**Calculated volume per atom, maximum atomic spin moment and band gap of crystals that contain manganese**

Using SIESTA with RPBE, I obtained volume per atom, maximum atomic spin moment and band gap for 10 crystals that contain manganese. These are listed in the table.

<table>
<tr><th>crystal</th><th>volume per atom (Å³)</th><th>max. spin moment of an atom (μB)</th><th>band gap (eV)</th></tr>
<tr><td>MgMnF4 (Cmmm)</td><td>12.92</td><td>4.7</td><td>2.87</td></tr>
<tr><td>MnAs2O6 (P-31m)</td><td>11.37</td><td>4.6</td><td>0.57</td></tr>
<tr><td>Mn2BiBr (P-6m2)</td><td>26.49</td><td>4.3</td><td>0.55</td></tr>
<tr><td>MnCoO2 (R-3m)</td><td>10.53</td><td>4.4</td><td>0.00</td></tr>
<tr><td>VMnO4 (Cmmm)</td><td>10.02</td><td>3.0</td><td>0.00</td></tr>
<tr><td>Ti2MnCdO6 (R3)</td><td>11.94</td><td>4.5</td><td>1.68</td></tr>
<tr><td>MnO (R-3m)</td><td>11.36</td><td>4.4</td><td>0.97</td></tr>
<tr><td>MnZn (CsCl type)</td><td>14.37</td><td>3.7</td><td>0.00</td></tr>
<tr><td>MnFePt6 (P4/mmm)</td><td>15.37</td><td>3.9</td><td>0.00</td></tr>
<tr><td>ZrMnF6 (Fm-3m)</td><td>18.49</td><td>4.7</td><td>3.09</td></tr>
</table>

On the whole, a larger band gap goes with a larger maximum atomic spin moment in this table. This does not hold for Mn2BiBr and MnCoO2. Although Mn2BiBr has the larger band gap (0.55 eV against 0.00 eV), its maximum atomic spin moment of 4.3 μB is smaller than that of MnCoO2, 4.4 μB.